**Calculated volume per atom, density of states near the Fermi level and density of crystals that contain ruthenium**

Each row gives volume per atom, density of states near the Fermi level and density for one of 9 crystals that contain ruthenium. The values come from PBEsol calculations in VASP.

```
crystal             volume per atom (Å³)  DOS within 0.2 eV of the Fermi level (states/eV per atom)  density (g/cm³)
Ni3Pd2PtRu2 (Pmm2)                 12.81                                                      1.594             12.7
Ru3W (R-3m)                        14.19                                                      1.446             14.3
VRu3 (P6_3/mmc)                    13.24                                                      1.358             11.1
RuMo2 (CdI2 type)                  14.78                                                      1.314             11.0
RuGe (C2/m)                        15.04                                                      0.710              9.6
AlCuRu (Fmmm)                      13.24                                                      0.590              8.0
Ru2C3 (P6_3/mmc)                    9.09                                                      0.572              8.7
YRu2Ge2 (I4/mmm)                   17.32                                                      0.565              8.4
Al4CuRu (C2/m)                     13.85                                                      0.222              5.4
```

YRu2Ge2 has the largest volume per atom in the table, at 17.32 Å³. Ru2C3 has the smallest, at 9.09 Å³. The volume per atom does not follow the density of states near the Fermi level in any clear way in these data. Ru2C3 and YRu2Ge2 have nearly the same density of states near the Fermi level, 0.572 states/eV per atom and 0.565 states/eV per atom. Their volumes per atom differ clearly: 9.09 Å³ against 17.32 Å³.